The table below lists the maximum shift of a host atom and outward shift of the neighbours of 17 oxygen vacancies, which I calculated with MACE-MPA-0 in MACE 0.3.16.

| crystal | crystal structure | defect | max. shift of a host atom (Å) | mean outward shift of neighbours (Å) |
|---|---|---|---|---|
| Li4SO3 | P3m1 | O vacancy (site 1 of 3), cell of 31 atoms | 0.28 | -0.283 |
| ZnO | wurtzite | O vacancy, cell of 35 atoms | 0.26 | -0.255 |
| CaGa4O7 | C2/c | O vacancy (site 4 of 4), cell of 23 atoms | 0.23 | -0.204 |
| Mg4SiGeO8 | I-4 | O vacancy (next to 1 Si), cell of 27 atoms | 0.17 | -0.170 |
| ScInSi2O7 | C2 | O vacancy (site 4 of 4), cell of 32 atoms | 0.24 | -0.168 |
| TaNb2VO8 | Cmm2 | O vacancy (site 2 of 4), cell of 23 atoms | 0.18 | -0.122 |
| Mg2ZnO3 | Cc | O vacancy (site 2 of 3), cell of 35 atoms | 0.36 | -0.095 |
| Ru3WO8 | P2/m | O vacancy (site 2 of 4), cell of 23 atoms | 0.07 | -0.014 |
| Re3MoO12 | P4/mmm | O vacancy (site 4 of 4), cell of 31 atoms | 0.15 | 0.050 |
| MgNiO2 | C2/m | O vacancy (next to 2 Mg and 4 Ni), cell of 23 atoms | 0.15 | 0.081 |
| WO3 | P4/nmm | O vacancy (next to 2 W), −1% biaxial strain in the (001) plane, cell of 31 atoms | 0.36 | 0.081 |
| KTaO3 | cubic perovskite | O vacancy, cell of 39 atoms | 0.09 | 0.094 |
| HfSnO4 | Pmn2_1 | O vacancy (next to 3 Hf), cell of 23 atoms | 0.16 | 0.117 |
| ZrHf2TiO8 | I-42m | O vacancy (3-fold site), cell of 23 atoms | 0.33 | 0.123 |
| LiMg6MnO8 | P4/mmm | O vacancy (next to 2 Li and 4 Mg), cell of 31 atoms | 0.27 | 0.210 |
| CsNbWO6 | Imma | O vacancy (next to 2 Nb), cell of 35 atoms | 0.46 | 0.253 |
| ScNbO4 | Pmc2_1 | O vacancy (site 2 of 4), cell of 23 atoms | 0.36 | 0.357 |

Within this table, the maximum shift of a host atom does not follow the outward shift of the neighbours in either direction. Averaged over the 3 crystals that contain niobium, the maximum shift of a host atom is 0.33 Å, against 0.22 Å for the rest. No crystal in the table exceeds the O vacancy in CsNbWO6 in maximum shift of a host atom (0.46 Å), and none falls below the O vacancy in Ru3WO8 (0.07 Å).